The following table gives calculated values for 6 crystals of space group Cm: the formation energy and effective electron mass, obtained with PBEsol in SIESTA 5.4.2.

| crystal | formation energy (eV/atom) | electron mass (mₑ) |
|---|---|---|
| Al3Ga3P2N4 | −0.848 | 0.210 |
| Al5Sb4As | −0.180 | 0.319 |
| Mg2SiGeO6 | −2.489 | 0.397 |
| Al2SiGeO7 | −2.634 | 0.434 |
| Sc3InO6 | −3.130 | 0.589 |
| Sr2ZrHfO6 | −3.527 | 0.605 |

No crystal in the table has a formation energy above that of Al5Sb4As, which is −0.180 eV/atom, and none has one below that of Sr2ZrHfO6, which is −3.527 eV/atom. On the whole, the effective electron mass and the formation energy move in opposite directions: where the effective electron mass is larger, the formation energy is mostly lower. Not every pair follows the tendency. Al5Sb4As has the larger effective electron mass (0.319 mₑ, compared with 0.210 mₑ for Al3Ga3P2N4), yet its formation energy is higher (−0.180 eV/atom, compared with −0.848 eV/atom). Among the crystals, 3 contain aluminium. Their mean formation energy is −1.221 eV/atom, while the other crystals have a mean of −3.049 eV/atom.